### Log entry, sheets that contain arsenic: band gap, net spin moment per atom, mean nearest-neighbour distance and energy above the bulk

We ran rev-vdW-DF2 calculations in VASP on 7 sheets that contain arsenic and collected their band gap, net spin moment per atom, mean nearest-neighbour distance and energy above the bulk in the table below.

| crystal | form | band gap (eV) | net moment per atom (μB) | mean nearest-neighbour distance (Å) | energy above the bulk (J/m²) |
|---|---|---|---|---|---|
| Fe2AsI | single layer | 0.0 | 1.22 | 2.50 | 0.580 |
| Mn2As3P2Cl3 | single layer | 0.0 | 0.80 | 2.40 | 0.531 |
| CrAsSe4 | single layer | 0.0 | 0.33 | 2.49 | 0.423 |
| CrAsBr | 4 layers | 0.0 | 0.68 | 2.48 | 0.412 |
| Fe2AsCl | 3 layers | 0.0 | 1.15 | 2.42 | 0.371 |
| CoAs2PCl2 | single layer | 0.2 | 0.17 | 2.23 | 0.216 |
| Mn2AsPS6 | single layer | 0.2 | 0.40 | 2.20 | 0.127 |

Of all the entries, Fe2AsI has the largest mean nearest-neighbour distance, at 2.50 Å, and Mn2AsPS6 has the smallest, at 2.20 Å. There is a rough trend in the table: a larger mean nearest-neighbour distance mostly comes with a smaller band gap.